## Computed work function and mean nearest-neighbour distance for films with (010) faces

Below are work function and mean nearest-neighbour distance of 16 films with (010) faces. The values come from r2SCAN calculations run in the unnamed code.

| crystal | crystal structure | film | work function (eV) | mean nearest-neighbour distance (Å) |
|---|---|---|---|---|
| HfNbO4(010) | Pmmn | 5.4 Å | 3.14 | 2.038 |
| HfTa2Nb2C5(010) | Cm | 8.9 Å | 3.46 | 2.147 |
| ScZrGa2Ge2(010) | Amm2 | 5.8 Å | 3.83 | 2.781 |
| Th3ZrSi2Ge2(010) | – | 12 Å, Zr at the surface | 3.90 | 2.801 |
| AuPdSn4Bi4(010) | – | 12 Å, Bi at the surface | 3.92 | 2.856 |
| In4AuPdSn4(010) | – | 12 Å, In at the surface | 4.07 | 2.807 |
| AuPdSn8(010) | C222 | 17.3 Å | 4.09 | 2.789 |
| TiTaAl4(010) | Amm2 | 7.8 Å | 4.35 | 2.741 |
| NiSb2(010) | Pnnm | 15.7 Å | 4.60 | 2.511 |
| TiWO4(010) | Cmmm | 3.4 Å | 4.62 | 1.921 |
| TiW(010) | Cmmm | 4.5 Å | 4.68 | 2.613 |
| TaNb(010) | Cmmm | 18.5 Å | 4.70 | 2.816 |
| NiPtSiGe(010) | – | 12 Å, Pt at the surface | 4.71 | 2.350 |
| Al2Ru(010) | Fddd | 12.0 Å | 4.85 | 2.550 |
| W3Mo(010) | Cmmm | 6.7 Å | 4.87 | 2.678 |
| NiPdSi2(010) | Pmn2_1 | 5.4 Å | 5.00 | 2.324 |

- NiPdSi2(010) has the largest work function, 5.00 eV. HfNbO4(010) has the smallest, 3.14 eV.
- The table gives no clear connection between work function and mean nearest-neighbour distance.
- With work function of 4.60 eV and 4.62 eV, NiSb2(010) and TiWO4(010) are near twins in that respect. In mean nearest-neighbour distance they differ: 2.511 Å and 1.921 Å.
- Mean work function: 3.77 eV for the 3 crystals that contain niobium, 4.42 eV for the rest.